Results for crystals that contain niobium: elastic constant C33, elastic constant C11 and volume per atom

The table lists the elastic constant C33, elastic constant C11 and volume per atom of 16 crystals that contain niobium. All values were calculated with LDA in SIESTA.

```
crystal             C33 (GPa)  C11 (GPa)  volume per atom (Å³)
NbS2 (R3m)              70.42        194                18.008
NbN (NiAs type)        680.60        644                10.342
HfNbC2 (P4/mmm)        705.55        581                11.386
NbS (NiAs type)        384.84        289                14.977
NbAs (I4_1md)          242.92        300                17.075
LiNbO3 (R3c)           251.52        220                10.239
Nb3ReS8 (R3m)           75.14        217                17.498
NbP (I4_1md)           302.97        355                15.371
TaNbGe2 (P4/mmm)       401.90        254                17.351
KNbO3 (R3m)            298.83        297                12.482
Sr2TiNbO6 (P4/mmm)     404.68        350                12.154
LiTaNbAgO6 (R3)        254.98        240                11.101
NbN (WC type)          838.47        625                10.547
TaNb3S8 (R3m)           70.27        198                18.091
TaNbSi2 (P4/mmm)       421.28        264                16.273
NbInS4 (R-3m)          118.63        165                19.417
```

The elastic constant C33 is highest for NbN (WC type), with 838.47 GPa. It is lowest for TaNb3S8, with 70.27 GPa. The table shows a link between the two properties. A higher elastic constant C11 mostly comes with a higher elastic constant C33. The tendency fails for NbAs and TaNbGe2. Of the two, NbAs has the higher elastic constant C11, with 300 GPa against 254 GPa. But the elastic constant C33 of NbAs is lower: 242.92 GPa against 401.90 GPa. Likewise, NbP has a higher elastic constant C11 than TaNbSi2 (355 GPa and 264 GPa). Its elastic constant C33 does not follow. It is lower, with 302.97 GPa for NbP and 421.28 GPa for TaNbSi2. Among the crystals, 5 contain sulfur. Their mean elastic constant C33 is 143.86 GPa, against 436.70 GPa for the rest.